The table below lists the formation energy and volume per atom of 10 crystals that contain nickel, all calculated with MACE-MPA-0 in MACE.

| crystal | formation energy (eV/atom) | volume per atom (Å³) |
|---|---|---|
| NiCu5 (R-3m) | 0.42 | 14.3 |
| In2Ni3Sn (P-6m2) | -0.21 | 17.5 |
| NiSnSe (P2_13) | -0.32 | 18.9 |
| ZrAlNi2 (P6_3/mmc) | -0.64 | 14.7 |
| NiCu2Pt (F-43m) | -0.02 | 12.8 |
| NiSn3P4 (I-42m) | -0.12 | 22.9 |
| NiCu4Pd7Sn4 (P-43m) | -0.36 | 15.5 |
| NiPt3Si4 (R3) | -0.43 | 14.0 |
| FeNi3 (Pmmn) | -0.07 | 11.1 |
| NiPtGe2 (Pmc2_1) | -0.38 | 15.3 |

No clear trend links the formation energy to the volume per atom in the data shown here.